Listed below are 7 crystals that contain indium with their Young's modulus, bulk modulus, mean nearest-neighbour distance and density, calculated in the unnamed plane-wave code at the PBE+D3(BJ)-ATM level.

\begin{tabular}{lrrrrr}
\hline
crystal & structure & Young's modulus (GPa) & bulk modulus (GPa) & mean nearest-neighbour distance (Å) & density (g/cm³) \\
\hline
AlGaIn2O6 & P-6m2 & 212 & 182.3 & 1.97 & 6.1 \\
ScInN2 & P4/mmm & 295 & 187.6 & 2.28 & 6.5 \\
Al2In2AsP3 & Cmm2 & 94 & 72.8 & 2.43 & 4.0 \\
AlGaIn2AsP3 & Cm & 95 & 71.2 & 2.43 & 4.4 \\
AlGaIn2S6 & P-6m2 & 80 & 80.7 & 2.44 & 4.1 \\
Ga2In2AsP3 & Cmm2 & 96 & 69.5 & 2.44 & 4.7 \\
AlGaIn2Se6 & P-6m2 & 52 & 61.7 & 2.57 & 5.4 \\
\hline
\end{tabular}

The Young's modulus is highest for ScInN2, at 295 GPa, and lowest for AlGaIn2Se6, at 52 GPa. Ordering the crystals by mean nearest-neighbour distance shows that the Young's modulus is generally lower where the mean nearest-neighbour distance is larger. The tendency does not hold for Ga2In2AsP3 compared with Al2In2AsP3. Although the mean nearest-neighbour distance of Ga2In2AsP3 is larger, at 2.44 Å against 2.43 Å, its Young's modulus of 96 GPa is higher than the 94 GPa of Al2In2AsP3.